**Crystals of space group Amm2: volume per atom, formation energy and density**

For a first look at crystals of space group Amm2, the table shows the volume per atom, formation energy and density of 9 of them, as calculated with LDA in VASP 6.6.1. The mean atomic mass in the table is not a result of the calculations. It follows directly from the chemical formula.

\begin{tabular}{lrrrr}
\hline
crystal & mean atomic mass (u) & volume per atom (Å³) & formation energy (eV/atom) & density (g/cm³) \\
\hline
Ti3VSi8 & 34.9 & 13.382 & -0.5959 & 4.34 \\
Sr3ZrHfTiO9 & 48.3 & 12.941 & -3.6713 & 6.20 \\
Ru3OsB8 & 48.3 & 8.784 & -0.2890 & 9.14 \\
Rh3OsB8 & 48.8 & 8.928 & -0.1462 & 9.07 \\
TaNbO5 & 50.6 & 13.550 & -3.1096 & 6.20 \\
HfWO5 & 63.2 & 13.765 & -2.9792 & 7.62 \\
Cs4Ba5Na3 & 107.3 & 59.974 & 0.1323 & 2.97 \\
HfTiOs2As2 & 126.1 & 15.275 & -0.5790 & 13.71 \\
TaNbW2Mo2 & 138.9 & 15.864 & -0.0794 & 14.54 \\
\hline
\end{tabular}

As a general tendency, the mean atomic mass is higher where the volume per atom is larger. The trend is not followed by Ti3VSi8 and Rh3OsB8. The volume per atom of Ti3VSi8 is larger (13.382 Å³, against 8.928 Å³ for Rh3OsB8), while the mean atomic mass of Ti3VSi8, at 34.9 u, is lower than the 48.8 u of Rh3OsB8. The largest volume per atom belongs to Cs4Ba5Na3 (59.974 Å³), and the smallest to Ru3OsB8 (8.784 Å³).